In the table that follows, 15 crystals that contain selenium are listed together with their effective electron mass, band gap and effective hole mass. These values were not measured but calculated, with vdW-DF-C09 in SIESTA.

| crystal | structure | electron mass (mₑ) | band gap (eV) | hole mass (mₑ) |
|---|---|---|---|---|
| In4Se3S | P3m1 | 0.067 | 0.3 | 0.11 |
| InBiTeSe2 | R3m | 0.193 | 0.3 | 0.30 |
| ZrHf2Se5S | P3m1 | 0.509 | 0.4 | 0.30 |
| PSeS | C2/m | 0.200 | 0.4 | 0.28 |
| ScSb3Te5Se | Pm | 0.222 | 0.5 | 0.13 |
| ScGe2SbSe5 | P3m1 | 0.614 | 0.6 | 0.41 |
| Mg4SnTeSe4 | R3m | 0.260 | 0.6 | 0.63 |
| Mo2Te3Se | Pmn2_1 | 0.510 | 0.6 | 1.38 |
| MoSeS | P-6m2 | 0.651 | 0.7 | 0.82 |
| Al2TeSe | P6_3mc | 0.420 | 0.9 | 0.31 |
| LiSbSeO | R3m | 0.367 | 1.3 | 0.63 |
| BiSeCl | Pnma | 0.334 | 1.5 | 0.87 |
| Bi4Se3SCl4 | Pm | 0.319 | 1.6 | 1.72 |
| Bi4SeS3Cl4 | Pm | 0.405 | 1.6 | 0.65 |
| MgZn2SeS2 | P3m1 | 0.163 | 1.8 | 0.38 |

The mean band gap was 1.6 eV for the 3 crystals that contain chlorine and 0.7 eV for the others. Crystals with a larger band gap tended to have a larger effective hole mass as well. One exception was MgZn2SeS2: its band gap was larger than that of Mo2Te3Se (1.8 eV against 0.6 eV), yet its effective hole mass, 0.38 mₑ, was smaller than the 1.38 mₑ of Mo2Te3Se. Not all of these crystals were necessarily possible to make. The calculations did not decide this, and some existed only on paper.